**Surface energy and band gap in films that contain oxygen**

This entry lists 7 films that contain oxygen together with their surface energy and band gap, which I obtained from PBEsol calculations in GPAW.

| crystal | crystal structure | film | surface energy (J/m²) | band gap (eV) |
|---|---|---|---|---|
| PbSO3(001) | Pnma | 6.8 Å | 0.2 | 3.4 |
| NbPO5(100) | P4/nmm | 9.7 Å | 1.3 | 2.3 |
| TaNbAg2O6(11-20) | R-3 | 5.5 Å | 0.6 | 2.3 |
| BaO2(001) | I4/mmm | 10.1 Å | 0.3 | 2.2 |
| Ti2N2O(110) | Cmc2_1 | 20.5 Å | 1.2 | 2.1 |
| WO3(100) | P4/ncc | 7.9 Å | 0.9 | 1.6 |
| CuSnO2(100) | P4/nmm | 5.7 Å | 0.5 | 0.0 |

There is no clear tendency linking the surface energy to the band gap among these crystals.